### Calculated formation energy, effective electron mass and volume per atom for crystals that contain copper

For 11 crystals that contain copper I calculated the formation energy, effective electron mass and volume per atom with AM05, using SIESTA. The results are in the table.

```
crystal             formation energy (eV/atom)  electron mass (mₑ)  volume per atom (Å³)
Cu8SeSO2 (F-43m)                         −0.03                 0.5                16.464
Cu3AgBr4 (P-43m)                         −0.23                 0.2                24.367
AlCd2CuTe4 (I-42m)                       −0.25                 0.1                30.585
CuAg3Br4 (P-43m)                         −0.30                 0.2                28.125
KCuCl2 (P4/mmm)                          −0.92                 0.3                23.536
SrCu2S2 (I4/mmm)                         −0.96                 0.3                17.376
AlIn2Cu3O6 (C2/m)                        −1.33                 0.5                12.592
ScIn2Cu3O6 (C2/m)                        −1.48                 0.6                13.552
SrScCuS3 (Cmcm)                          −1.70                 0.7                19.565
AlGaCu2O4 (P-3m1)                        −1.71                 0.5                10.517
LaCuSeO (P4/nmm)                         −2.06                 0.6                17.615
```

The lowest formation energy belonged to LaCuSeO (−2.06 eV/atom) and the highest formation energy to Cu8SeSO2 (−0.03 eV/atom). The effective electron mass and the formation energy tended to move in opposite directions: where the effective electron mass was larger, the formation energy was mostly lower. Cu8SeSO2 and CuAg3Br4 did not fit this. The effective electron mass of Cu8SeSO2 was larger (0.5 mₑ against 0.2 mₑ), but its formation energy was higher, −0.03 eV/atom against −0.30 eV/atom. Another exception was ScIn2Cu3O6. Its effective electron mass of 0.6 mₑ was larger than the 0.5 mₑ of AlGaCu2O4, but its formation energy, −1.48 eV/atom, was higher than the −1.71 eV/atom of AlGaCu2O4.